The table below lists the maximum atomic spin moment and maximum gap near the Fermi level of 7 point defects in crystals that contain oxygen. All values were calculated with HSE06@PBE in GPAW 26.7.0. Before these calculations, the structures had been relaxed with another method, PBE.

| crystal | crystal structure | defect | max. spin moment of an atom (μB) | max. gap near the Fermi level (eV) |
|---|---|---|---|---|
| Li2NbBiO6 | R3 | Bi interstitial, cell of 41 atoms | 0.120 | 2.15 |
| Al3GaO6 | Cm | Al vacancy (site 2 of 3), cell of 29 atoms | 0.436 | 3.61 |
| SiGeO4 | Cc | Ge vacancy (site 1 of 2), cell of 23 atoms | 0.568 | 2.50 |
| SiO2 | P3_221 | Si vacancy, cell of 26 atoms | 0.583 | 4.01 |
| LiTaO3 | R-3 | 12.5% W | 0.607 | 4.03 |
| LaYTa2O8 | P2 | W-doped, cell of 24 atoms | 0.627 | 3.42 |
| MgTa2O6 | P4_2/mnm | Mo-doped, cell of 36 atoms | 0.814 | 1.82 |

Knowing the maximum gap near the Fermi level of a crystal here tells one little about its maximum atomic spin moment. A mean maximum atomic spin moment of 0.683 μB is found for the 3 crystals that contain tantalum, against 0.427 μB for all other crystals in the table.